Calculations with GPAW at the PW91 level have now been completed for 12 crystals with the hcp structure, and the table gives their mean nearest-neighbour distance, lattice parameter c and Fermi velocity.

```json
[
  {"crystal": "Cd", "mean nearest-neighbour distance (Å)": 2.99, "c (Å)": 5.8518, "mean Fermi velocity (×10⁵ m/s)": 13.55},
  {"crystal": "Mg", "mean nearest-neighbour distance (Å)": 3.18, "c (Å)": 5.1814, "mean Fermi velocity (×10⁵ m/s)": 9.95},
  {"crystal": "Li", "mean nearest-neighbour distance (Å)": 3.07, "c (Å)": 5.0067, "mean Fermi velocity (×10⁵ m/s)": 7.88},
  {"crystal": "Ru", "mean nearest-neighbour distance (Å)": 2.66, "c (Å)": 4.2923, "mean Fermi velocity (×10⁵ m/s)": 6.71},
  {"crystal": "Ir", "mean nearest-neighbour distance (Å)": 2.73, "c (Å)": 4.4540, "mean Fermi velocity (×10⁵ m/s)": 5.49},
  {"crystal": "W", "mean nearest-neighbour distance (Å)": 2.78, "c (Å)": 4.9429, "mean Fermi velocity (×10⁵ m/s)": 5.12},
  {"crystal": "Pt", "mean nearest-neighbour distance (Å)": 2.76, "c (Å)": 4.7824, "mean Fermi velocity (×10⁵ m/s)": 3.66},
  {"crystal": "Lu", "mean nearest-neighbour distance (Å)": 3.39, "c (Å)": 5.4394, "mean Fermi velocity (×10⁵ m/s)": 3.10},
  {"crystal": "Y", "mean nearest-neighbour distance (Å)": 3.52, "c (Å)": 5.6491, "mean Fermi velocity (×10⁵ m/s)": 2.89},
  {"crystal": "Ti", "mean nearest-neighbour distance (Å)": 2.87, "c (Å)": 4.6320, "mean Fermi velocity (×10⁵ m/s)": 2.71},
  {"crystal": "Sc", "mean nearest-neighbour distance (Å)": 3.20, "c (Å)": 5.1419, "mean Fermi velocity (×10⁵ m/s)": 2.36},
  {"crystal": "Ni", "mean nearest-neighbour distance (Å)": 2.48, "c (Å)": 4.0889, "mean Fermi velocity (×10⁵ m/s)": 2.10}
]
```

- Ranked by lattice parameter c, Cd stands at the top with 5.8518 Å and Ni at the bottom with 4.0889 Å.
- With some exceptions, the crystals whose lattice parameter c is larger also show a larger mean nearest-neighbour distance.
- For Cd and Sc, things go the other way: Cd leads in lattice parameter c with 5.8518 Å against 5.1419 Å, but its mean nearest-neighbour distance is smaller, at 2.99 Å compared with 3.20 Å.